**Computed defect formation energy, outward shift of the neighbours and maximum shift of a host atom of selected point defects in crystals that contain phosphorus**

This table holds calculated defect formation energy, outward shift of the neighbours and maximum shift of a host atom for 11 point defects in crystals that contain phosphorus. The calculations were done in the unnamed code at the PBE level.

```
crystal     crystal structure                                                                     defect  defect formation energy (eV)  mean outward shift of neighbours (Å)  max. shift of a host atom (Å)
MgCdPI                   P3m1  P-on-I antisite, −1% biaxial strain in the (0001) plane, cell of 36 atoms                           1.3                                 −0.55                            1.2
Al4GaP5                  Imm2                        P vacancy (next to 3 Al and 1 Ga), cell of 29 atoms                           4.0                                 −0.20                            0.3
Al3GaIn2P6                 Cm                                 Al vacancy (site 2 of 2), cell of 35 atoms                           4.9                                 −0.02                            0.3
GaInSbP                   R3m                                         P-on-Sb antisite, cell of 28 atoms                          −0.6                                 −0.21                            0.2
In6Sb2As3P               P3m1                          As-on-In antisite (site 1 of 6), cell of 36 atoms                           0.3                                 −0.08                            0.2
NiMoP2               P6_3/mmc                                                P vacancy, cell of 31 atoms                           2.1                                  0.04                            0.1
MoPBr                       –                                  P-on-Br antisite, sheet, cell of 36 atoms                          −0.1                                  0.05                            0.1
CaMgHf2P4              P4/mmm                                        Ca-on-Mg antisite, cell of 64 atoms                          −1.1                                  0.08                            0.1
Ga2SbP                    R3m                                         Ga-on-P antisite, cell of 28 atoms                           1.3                                  0.02                            0.1
BP                      I-4m2       B vacancy, +1.5% biaxial strain in the (001) plane, cell of 31 atoms                           3.9                                  0.04                            0.0
Al5AsP4                   R3m                                 Al vacancy (site 3 of 5), cell of 69 atoms                           5.0                                  0.02                            0.0
```

Crystals with a larger maximum shift of a host atom mostly have a smaller outward shift of the neighbours. Compare the P-on-Br antisite in MoPBr with the Al vacancy in Al5AsP4. The maximum shift of a host atom of the P-on-Br antisite in MoPBr is larger (0.1 Å against 0.0 Å), while its outward shift of the neighbours is larger (0.05 Å against 0.02 Å), contrary to the tendency.

The Ca-on-Mg antisite in CaMgHf2P4 and the B vacancy in BP form a further exception. Of the two, the Ca-on-Mg antisite in CaMgHf2P4 has the larger maximum shift of a host atom, 0.1 Å versus 0.0 Å for the B vacancy in BP. Its outward shift of the neighbours, however, is larger: 0.08 Å for the Ca-on-Mg antisite in CaMgHf2P4 and 0.04 Å for the B vacancy in BP. No crystal in the table exceeds the outward shift of the neighbours of the Ca-on-Mg antisite in CaMgHf2P4, which is 0.08 Å, and none falls below that of the P-on-I antisite in MgCdPI, which is −0.55 Å. The defects are neutral, and their energies are for atoms exchanged with the pure elements.